Crystals with the rock-salt structure, calculated entropy at 298 K, lattice parameter a and Debye temperature

The table lists entropy at 298 K, lattice parameter a and Debye temperature for 16 crystals with the rock-salt structure. All values were calculated with PET-OMAD-S in UPET.

```
crystal  entropy at 298 K (J/(K·mol of atoms))  a (Å)  elastic Debye temperature (K)
MgO                                      13.88  4.218                            928
LiF                                      18.08  4.002                            754
CaO                                      20.68  4.766                            650
HfC                                      20.80  4.610                            503
TaC                                      23.36  4.440                            488
InN                                      24.11  4.651                            487
HfB                                      22.40  4.794                            423
KF                                       34.18  5.309                            329
KCl                                      42.14  6.242                            233
ScBi                                     40.33  5.936                            232
SnSb                                     47.17  6.082                            214
SnTe                                     50.24  6.281                            192
AgBr                                     52.89  5.676                            139
KI                                       54.95  7.006                            123
RbI                                      60.27  7.295                            107
TlI                                      64.62  6.872                             92
```

A higher entropy at 298 K tends to go with a lower Debye temperature. This is a tendency, not a strict rule. Compare TaC with HfB. The entropy at 298 K is 23.36 J/(K·mol of atoms) for TaC and 22.40 J/(K·mol of atoms) for HfB. The Debye temperature is 488 K for TaC and 423 K for HfB, so TaC has the higher Debye temperature despite its higher entropy at 298 K.

The mean entropy at 298 K is 59.95 J/(K·mol of atoms) for crystals that contain iodine, of which there are 3. For the rest it is 31.56 J/(K·mol of atoms). TlI and MgO mark the two ends of the entropy at 298 K range. The value is 64.62 J/(K·mol of atoms) for TlI and 13.88 J/(K·mol of atoms) for MgO.